# Crystals of two elements: calculated Fermi velocity, volume per atom and density of states near the Fermi level

The table lists the Fermi velocity, volume per atom and density of states near the Fermi level of 10 crystals of two elements, calculated with vdW-DF3-opt1 in Quantum ESPRESSO.

```
crystal               mean Fermi velocity (×10⁵ m/s)  volume per atom (Å³)  DOS within 0.2 eV of the Fermi level (states/eV per atom)
PtTe (NiAs type)                                 6.6                21.929                                                        0.6
PdTe (NiAs type)                                 5.9                21.368                                                        0.5
AlAs (rock salt)                                 7.4                18.371                                                        0.4
Pt2Si (antifluorite)                             5.1                15.491                                                        0.6
IrW (Pmma)                                       5.9                14.857                                                        0.6
VW2 (I4/mmm)                                     7.3                14.770                                                        0.4
RuW (Pmma)                                       3.9                14.662                                                        1.0
PtRu (P4/mmm)                                    4.7                14.292                                                        1.4
NiW (Pmma)                                       3.9                12.987                                                        0.8
AlNi (CsCl type)                                 7.5                11.788                                                        0.4
```

The volume per atom ranges from 11.788 Å³ for AlNi to 21.929 Å³ for PtTe. In this set, volume per atom and density of states near the Fermi level do not appear to be related in any clear way. VW2 and RuW have nearly the same volume per atom (14.770 Å³ and 14.662 Å³), but their density of states near the Fermi level differs clearly: 0.4 states/eV per atom against 1.0 states/eV per atom.